For 9 crystals of space group P4/mbm, I ran PET-OMAD-S calculations in UPET 0.3.1 and collected the elastic constant C11, minimum optical phonon frequency and density in the table below.

| crystal | C11 (GPa) | min. optical phonon at Γ (cm⁻¹) | density (g/cm³) |
|---|---|---|---|
| ScB2C2 | 558.9 | 167.6 | 3.39 |
| YB2C2 | 519.9 | 151.1 | 4.49 |
| Ta3B2 | 472.9 | 142.8 | 15.13 |
| LaB2C2 | 399.8 | 105.4 | 5.35 |
| ReWO6 | 274.4 | 37.1 | 7.25 |
| Li2Ge5 | 89.8 | 27.8 | 5.48 |
| LiLa2Rh2 | 79.3 | 25.1 | 7.33 |
| Na2HCl | 59.7 | -85.7 | 1.89 |
| CrWO6 | 274.4 | -461.6 | 5.65 |

There is a tendency for the minimum optical phonon frequency to be higher where the elastic constant C11 is higher. CrWO6 and LiLa2Rh2 go against this: the elastic constant C11 of CrWO6 is higher (274.4 GPa against 79.3 GPa), yet its minimum optical phonon frequency is lower (-461.6 cm⁻¹ against 25.1 cm⁻¹). ScB2C2 has the highest elastic constant C11 in the table at 558.9 GPa, and Na2HCl the lowest elastic constant C11 at 59.7 GPa. The table lists imaginary phonon frequencies as negative numbers. If one appears, the structure in this form is not stable.